### Computed density and Debye temperature across crystals that contain tungsten

Calculations with PET-OMat-S, carried out in UPET 0.3.1, give the density and Debye temperature of the 11 crystals that contain tungsten listed below.

| crystal | structure | density (g/cm³) | elastic Debye temperature (K) |
|---|---|---|---|
| TiVW2N2 | C222_1 | 11.514 | 378.53 |
| TaW2Si3Ge3 | I4mm | 10.562 | 478.16 |
| Cr5W3 | Cmm2 | 12.448 | 440.06 |
| WMoSi2Ge2 | C2/m | 9.195 | 520.42 |
| WN | WC type | 15.851 | 450.23 |
| HfWCN | P3m1 | 14.267 | 542.38 |
| Ni4W | I4/m | 11.916 | 404.08 |
| VW2Si6 | C2/m | 8.065 | 596.60 |
| TaW3CN3 | P3m1 | 15.455 | 492.01 |
| Hf5WMo2N8 | Pm | 12.827 | 568.51 |
| W3Si5Ge | Fmm2 | 10.112 | 528.70 |

Judging from these values, Debye temperature and density are not related in any evident manner. At one end of the range lies WN, with a density of 15.851 g/cm³. At the other lies VW2Si6, with 8.065 g/cm³.